For 14 films with (001) faces that contain zirconium, we compute the surface energy and mean nearest-neighbour distance with MACE-MPA-0, using MACE, and collect the results in the table below.

```
crystal        crystal structure    film  surface energy (J/m²)  mean nearest-neighbour distance (Å)
Ba2ZrO4(001)              I4/mmm   6.7 Å                    0.6                                 2.34
ZrGeO4(001)               I4_1/a   7.9 Å                    0.9                                 1.86
ZrO2(001)               I4_1/amd  13.5 Å                    1.1                                 2.11
ZrN(001)               rock salt   4.6 Å                    1.3                                 2.20
Zr(001)                      fcc  11.2 Å                    1.4                                 3.13
Zr2HfN3(001)              I4/mmm   6.9 Å                    1.4                                 2.25
ZrSi(001)                   Cmcm   5.7 Å                    1.9                                 2.56
ZrTa2Si6(001)               C222  20.1 Å                    2.0                                 2.60
Zr2HfCN2(001)               Immm   9.8 Å                    2.1                                 2.22
ZrAg(001)                 P4/nmm   6.5 Å                    2.2                                 2.90
Zr2TiN3(001)                Immm  14.1 Å                    2.3                                 2.18
ZrHfO4(001)                 P2_1  10.5 Å                    2.3                                 2.03
ZrTi4N5(001)                Immm  15.1 Å                    2.4                                 2.08
ZrTi2N3(001)                Immm   4.6 Å                    2.8                                 2.14
```

The mean nearest-neighbour distance ranges from 1.86 Å for ZrGeO4(001) up to 3.13 Å for Zr(001). For this set of crystals, knowing the mean nearest-neighbour distance tells us little about the surface energy. The mean nearest-neighbour distance is almost the same for ZrO2(001) (2.11 Å) and ZrTi2N3(001) (2.14 Å). Their surface energies, 1.1 J/m² and 2.8 J/m², are clearly different.